Tungsten-doped crystals: substitution energy, change in volume per atom and distance to the site's neighbours

Using SevenNet 0.13.0 and SevenNet-l3i5, we calculated the substitution energy, change in volume per atom and distance to the site's neighbours of 12 tungsten-doped crystals, and the table that follows lists them for each crystal.

```
crystal	crystal structure	defect	substitution energy (eV)	change in volume (%)	mean distance to neighbours (Å)
TiNbAlC	P-3m1	W-doped, cell of 32 atoms	0.73	-0.55	2.1297
HfTi2N3	P-3m1	W-doped, cell of 24 atoms	3.66	-1.13	2.1585
HfNbCN	R3m	W-doped, cell of 28 atoms	1.90	-0.08	2.2177
TaMoCN	P3m1	W-doped, cell of 32 atoms	0.39	-0.17	2.2485
ZrHf2C3	P-3m1	W-doped, cell of 24 atoms	1.67	-1.91	2.2607
ZrHfN2	P4/mmm	W-doped, cell of 32 atoms	4.36	-0.62	2.3547
MoB	Cmcm	W-doped, cell of 28 atoms	0.18	0.04	2.3620
InAs	zinc blende	W-doped, cell of 32 atoms	2.63	-1.38	2.4649
Co3Mo	P6_3/mmc	W-doped, cell of 24 atoms	-0.15	0.16	2.5490
MoAs	P6_3/mmc	W-doped, cell of 32 atoms	0.57	0.11	2.5600
MoSi2	I4/mmm	W-doped, cell of 27 atoms	0.46	0.09	2.6386
CrIr3	Cu3Au type	W-doped, cell of 32 atoms	0.45	0.82	2.7444
```

If you plot the substitution energy against the change in volume per atom, most points follow a falling trend, so a larger change in volume per atom usually means a lower substitution energy. Contrary to this tendency, W-doped ZrHfN2 has a larger change in volume per atom than W-doped ZrHf2C3 (−0.62 % against −1.91 %), while its substitution energy is higher (4.36 eV against 1.67 eV). For the 4 crystals in the table that contain hafnium, the substitution energy averages 2.90 eV. The other crystals have a mean substitution energy of 0.66 eV. Of all the crystals here, W-doped ZrHfN2 has the highest substitution energy (4.36 eV), while W-doped Co3Mo has the lowest (−0.15 eV). The defects are taken to be neutral, with energies given for atoms exchanged with the pure elements.